Calculated band gap and surface energy of films with (001) faces that contain oxygen

Listed below are 16 films with (001) faces that contain oxygen together with their band gap and surface energy. Each value is the result of a PBE calculation performed in the unnamed plane-wave code.

```
crystal       crystal structure    film  band gap (eV)  surface energy (J/m²)
MgO(001)              rock salt   4.3 Å            3.3                    0.9
PbSeO3(001)              P2_1/m  19.2 Å            3.1                    0.1
SrMgO2(001)                Pnma   5.7 Å            2.9                    0.9
TiO2(001)                P2_1/c   7.5 Å            2.8                    0.5
HfTiO4(001)                P2/c  10.2 Å            2.8                    1.2
MgSiO3(001)                C2/m  11.1 Å            2.6                    1.4
SiGeN2O(001)               P2_1   9.7 Å            2.5                    1.4
TaInO4(001)                P2/c   7.8 Å            2.5                    1.3
YTaO4(001)                 P2_1  16.1 Å            2.4                    1.7
SiO2(001)                rutile   4.0 Å            2.0                    2.8
In2MoO6(001)           P4_2/mnm  14.4 Å            1.1                    1.1
Fe2TeO6(001)           P4_2/mnm   4.5 Å            0.0                    1.1
VO2(001)                   C2/m   6.2 Å            0.0                    0.4
SrRuO3(001)                Pnma   5.6 Å            0.0                    1.0
Sr2CuO3(001)               Immm  12.7 Å            0.0                    0.6
HfNbO4(001)              I4_1/a   5.2 Å            0.0                    0.8
```

Sorting the crystals by surface energy does not bring out any consistent trend in the band gap. Among the crystals in the table, 3 contain magnesium. Their mean band gap is 2.9 eV, while that of the rest is 1.5 eV.